**Calculated mean nearest-neighbour distance, bulk modulus and longitudinal speed of sound of crystals that contain sodium**

Using CHGNet 0.3.0 as implemented in the chgnet package, we computed the mean nearest-neighbour distance, bulk modulus and longitudinal speed of sound of 10 crystals that contain sodium. The table below summarizes these values. No calculation is needed for the mean atomic mass, which follows from the formula of each crystal.

```
crystal    structure  mean atomic mass (u)  mean nearest-neighbour distance (Å)  bulk modulus (GPa)  longitudinal speed of sound (km/s)
Na3As       P6_3/mmc                    36                                2.985                  18                                 3.3
KNaH2         P4/mmm                    16                                2.654                  16                                 4.2
NaH        rock salt                    12                                2.413                  33                                 5.8
K2NaRhF6       Fm-3m                    32                                2.234                  42                                 4.2
Na2MnFeF6       C2/m                    27                                2.156                  44                                 4.2
Na2FeCoF6       C2/m                    27                                2.124                  41                                 3.8
NaSbO3           R-3                    39                                2.079                  62                                 4.5
Na2NiF6        Fm-3m                    24                                1.993                  37                                 4.1
NaLuCo4O8      F-43m                    40                                1.970                 123                                 5.1
NaMgVO4         Cmcm                    23                                1.854                  83                                 6.4
```

The bulk modulus ranges from 16 GPa for KNaH2 up to 123 GPa for NaLuCo4O8. Crystals with a larger mean nearest-neighbour distance tend to have a lower bulk modulus.

Compare Na2MnFeF6 with Na2NiF6. The mean nearest-neighbour distance is larger for Na2MnFeF6 (2.156 Å against 1.993 Å), but the bulk modulus of Na2MnFeF6 is higher (44 GPa against 37 GPa). The mean nearest-neighbour distance of Na2NiF6 (1.993 Å) is close to that of NaLuCo4O8 (1.970 Å), whereas their bulk modulus is clearly different (37 GPa and 123 GPa).